# Data for crystals of two elements: Young's modulus and longitudinal speed of sound

The table below lists the Young's modulus and longitudinal speed of sound of 10 crystals of two elements, as I calculated them with PBE in VASP 6.6.1. I did not calculate the mean atomic mass. It follows directly from the formula of each crystal.

| crystal | Young's modulus (GPa) | mean atomic mass (u) | longitudinal speed of sound (km/s) |
|---|---|---|---|
| Ta2Ir (I4/mcm) | 209.41 | 184.7 | 4.5 |
| NiAg3 (Cu3Au type) | 81.36 | 95.6 | 3.9 |
| ScZr3 (Cu3Au type) | 92.40 | 79.7 | 4.7 |
| GeTe (rock salt) | 96.52 | 100.1 | 4.1 |
| MnPd3 (Cu3Au type) | 155.77 | 93.5 | 4.7 |
| MgO (rock salt) | 285.08 | 20.2 | 9.5 |
| Si5C7 (P1) | 365.36 | 18.7 | 10.9 |
| SrBr2 (fluorite) | 26.24 | 82.5 | 3.2 |
| AlN (wurtzite) | 301.44 | 20.5 | 10.5 |
| Co2Ag (CdI2 type) | 165.03 | 75.2 | 5.0 |

Of the crystals listed, Si5C7 has the highest longitudinal speed of sound (10.9 km/s) and SrBr2 the lowest longitudinal speed of sound (3.2 km/s). Where the longitudinal speed of sound is higher, the Young's modulus tends to be higher too. One deviation concerns ScZr3 and Ta2Ir: with 4.7 km/s against 4.5 km/s, ScZr3 has the higher longitudinal speed of sound, yet its Young's modulus, 92.40 GPa, is lower than the 209.41 GPa of Ta2Ir.